The table lists the formation energy, density and mean nearest-neighbour distance of 7 crystals that contain sulfur, calculated with rev-vdW-DF2 in VASP. Mean atomic mass comes from the formula, not from the calculations.

```
crystal,formation energy (eV/atom),mean atomic mass (u),density (g/cm³),mean nearest-neighbour distance (Å)
TaS2 (Pa-3),-0.7794,82,7.337,2.4814
HfSeS (C2/m),-1.5346,97,6.805,2.5858
ReMoS4 (P-3m1),-0.7116,68,6.449,2.4065
Sc2Ge2Te4S (R3m),-0.7237,86,5.234,2.7750
In8Se5S3 (Cm),-0.5196,88,5.063,2.5957
Nb2Sn2Se3S5 (Cm),-0.6884,68,4.846,2.5189
CoSbS3 (C2/m),-0.3417,55,4.646,2.3243
```

The density tends to be lower where the formation energy is higher. One exception: TaS2 has a higher formation energy than HfSeS (-0.7794 eV/atom against -1.5346 eV/atom), while its density is higher (7.337 g/cm³ against 6.805 g/cm³). The highest formation energy belongs to CoSbS3, the lowest to HfSeS.